HSEsol calculations in the unnamed plane-wave code supply the maximum atomic spin moments for the 6 crystals that contain chromium of this table. Relaxation of the crystal structures was done first, with rVV10. No calculation is needed for the mean atomic mass, which the formula fixes.

```
crystal     structure  max. spin moment of an atom (μB)  mean atomic mass (u)
TiCrCl2O2        Pmm2                              2.55                 33.79
TiCrBr2O2        Pmm2                              2.59                 48.61
CrS2        CdI2 type                              2.69                 38.71
CrCl3             R-3                              2.77                 39.59
CrSe2           P-3m1                              2.92                 69.98
Cr2SiGeSe6         R3                              3.11                 67.85
```

- Of the crystals listed, Cr2SiGeSe6 has the largest maximum atomic spin moment, at 3.11 μB, and TiCrCl2O2 the smallest, at 2.55 μB.
- As a rule, the maximum atomic spin moment is larger where the mean atomic mass is higher, with some exceptions.
- Compared with CrS2, TiCrBr2O2 has the higher mean atomic mass (48.61 u against 38.71 u) and still the smaller maximum atomic spin moment (2.59 μB against 2.69 μB).